# Table of computed defect formation energy and maximum atomic spin moment for point defects in crystals that contain molybdenum

Calculations with rev-vdW-DF2 in VASP provided the defect formation energy and maximum atomic spin moment of the 11 point defects in crystals that contain molybdenum collected in the following table.

```json
[
  {"crystal": "Mo2TeS3", "crystal structure": "P3m1", "defect": "Mo-on-Te antisite, cell of 24 atoms", "defect formation energy (eV)": 3.51, "max. spin moment of an atom (μB)": 1.304},
  {"crystal": "MoSe2", "crystal structure": "P6_3/mmc", "defect": "Mo-on-Se antisite, +3.6% biaxial strain in the (0001) plane, cell of 24 atoms", "defect formation energy (eV)": 4.07, "max. spin moment of an atom (μB)": 1.401},
  {"crystal": "VMoTe3Se", "crystal structure": "P3m1", "defect": "V vacancy, cell of 23 atoms", "defect formation energy (eV)": 1.86, "max. spin moment of an atom (μB)": 0.000},
  {"crystal": "Mo2TeSeS2", "crystal structure": "P3m1", "defect": "Mo-on-Se antisite, cell of 24 atoms", "defect formation energy (eV)": 4.94, "max. spin moment of an atom (μB)": 1.559},
  {"crystal": "WMo3Se4S4", "crystal structure": "Pm", "defect": "Mo-on-Se antisite (site 2 of 4), cell of 24 atoms", "defect formation energy (eV)": 4.82, "max. spin moment of an atom (μB)": 1.553},
  {"crystal": "TiMoTe3Se", "crystal structure": "P3m1", "defect": "Mo-on-Ti antisite, cell of 24 atoms", "defect formation energy (eV)": 1.61, "max. spin moment of an atom (μB)": 0.822},
  {"crystal": "VMoSe2S2", "crystal structure": "P-6m2", "defect": "Se-on-Mo antisite, cell of 24 atoms", "defect formation energy (eV)": 5.12, "max. spin moment of an atom (μB)": 0.552},
  {"crystal": "MoS2", "crystal structure": "P6_3/mmc", "defect": "Mo-on-S antisite, cell of 24 atoms", "defect formation energy (eV)": 8.31, "max. spin moment of an atom (μB)": 1.643},
  {"crystal": "WMoSe2S2", "crystal structure": "P-6m2", "defect": "Mo-on-S antisite, cell of 24 atoms", "defect formation energy (eV)": 5.44, "max. spin moment of an atom (μB)": 1.601},
  {"crystal": "MoSeS", "crystal structure": "P6_3mc", "defect": "Mo-on-S antisite, cell of 24 atoms", "defect formation energy (eV)": 5.47, "max. spin moment of an atom (μB)": 1.549},
  {"crystal": "WMoSe3S", "crystal structure": "P3m1", "defect": "Mo-on-S antisite, cell of 24 atoms", "defect formation energy (eV)": 5.46, "max. spin moment of an atom (μB)": 1.568}
]
```

A higher defect formation energy is, for the most part, accompanied by a larger maximum atomic spin moment. A counterexample is provided by the Se-on-Mo antisite in VMoSe2S2 and the Mo-on-Se antisite in MoSe2. With a defect formation energy of 5.12 eV, the Se-on-Mo antisite in VMoSe2S2 exceeds the 4.07 eV of the Mo-on-Se antisite in MoSe2 in this respect, yet its maximum atomic spin moment is smaller: 0.552 μB, as opposed to 1.401 μB for the Mo-on-Se antisite in MoSe2. A further exception is found for the Mo-on-S antisite in MoSeS and the Mo-on-Se antisite in Mo2TeSeS2: the Mo-on-S antisite in MoSeS has the higher defect formation energy of the two (5.47 eV against 4.94 eV), yet its maximum atomic spin moment of 1.549 μB is smaller than that of the Mo-on-Se antisite in Mo2TeSeS2 (1.559 μB). On average, the defect formation energy is 5.38 eV for the 8 crystals that contain sulfur and 2.51 eV for the others. The defects are treated as neutral, and their energies refer to the exchange of atoms with the pure elements.